# Change in volume per atom and substitution energy computed for a set of point defects in crystals that contain tantalum

For 15 point defects in crystals that contain tantalum, the change in volume per atom and substitution energy were calculated with MACE-MPA-0 using MACE, and the results are given below.

```
crystal    crystal structure                      defect  change in volume (%)  substitution energy (eV)
La2TaNbO8                 C2   N-doped, cell of 24 atoms                 1.517                     4.222
HfTa4NbC6               P2/m   O-doped, cell of 24 atoms                 0.295                    −1.950
TaN                  WC type  As-doped, cell of 36 atoms                 3.366                     4.840
TiTaSi2C4               P3m1  Pb-doped, cell of 32 atoms                 2.662                     4.276
Y3TaO7                  Cmcm  Hf-doped, cell of 44 atoms                −1.274                     1.425
TaNb2CN2                I4mm   S-doped, cell of 30 atoms                 3.359                     1.101
Li3TaO4                 C2/c  Se-doped, cell of 32 atoms                10.970                     5.343
TaGe2                 P6_222  Al-doped, cell of 27 atoms                −0.177                    −0.333
ScTaB4                  Pmmm  Nb-doped, cell of 24 atoms                −0.330                     0.671
TaAl3                 I4/mmm   W-doped, cell of 36 atoms                −0.740                     0.602
TiTaC2                  R-3m   W-doped, cell of 28 atoms                 0.085                     1.654
Ta4NbC5                 C2/m   W-doped, cell of 30 atoms                −0.342                     1.499
Y4TaN5                    I4  As-doped, cell of 40 atoms                 4.000                     3.127
TiTaAl4                 Amm2  Si-doped, cell of 36 atoms                −0.612                     0.022
TaSiC2                P6_3mc  In-doped, cell of 32 atoms                 1.359                     1.758
```

Crystals with a higher substitution energy mostly had a larger change in volume per atom as well. Hf-doped Y3TaO7 was an exception when compared with O-doped HfTa4NbC6. Its substitution energy was higher, 1.425 eV against −1.950 eV, and yet its change in volume per atom was smaller, −1.274 % against 0.295 %.

The pure elements served as the reservoir for exchanged atoms, and the defects were neutral.